Results for crystals of the CsCl type: maximum atomic spin moment, lattice parameter a and formation energy

For 7 crystals of the CsCl type, the table reports the maximum atomic spin moment, lattice parameter a and formation energy as calculated with r2SCAN+rVV10 in VASP. The formula of each crystal fixes its mean atomic mass, so this column is not a calculated result.

```
crystal  mean atomic mass (u)  max. spin moment of an atom (μB)  a (Å)  formation energy (eV/atom)
FePd                     81.1                              3.32   3.03                       -0.01
FeNi                     57.3                              3.07   2.83                        0.04
VPt                     123.0                              2.11   3.11                       -0.38
TiCo                     53.4                              1.36   2.98                       -0.43
FePt                    125.5                              3.29   3.04                       -0.18
FeCo                     57.4                              3.03   2.83                       -0.23
CoPt                    127.0                              2.20   3.01                       -0.04
```

Of all entries, FeNi has the highest formation energy (0.04 eV/atom) and TiCo the lowest formation energy (-0.43 eV/atom). The maximum atomic spin moment and the formation energy mostly rise together: a larger maximum atomic spin moment usually comes with a higher formation energy. FePd runs against this trend. Its maximum atomic spin moment is larger than that of FeNi (3.32 μB against 3.07 μB), yet its formation energy is lower (-0.01 eV/atom against 0.04 eV/atom). Among the crystals that contain iron, 4 in number, the formation energy averages -0.10 eV/atom. Among the rest it averages -0.28 eV/atom.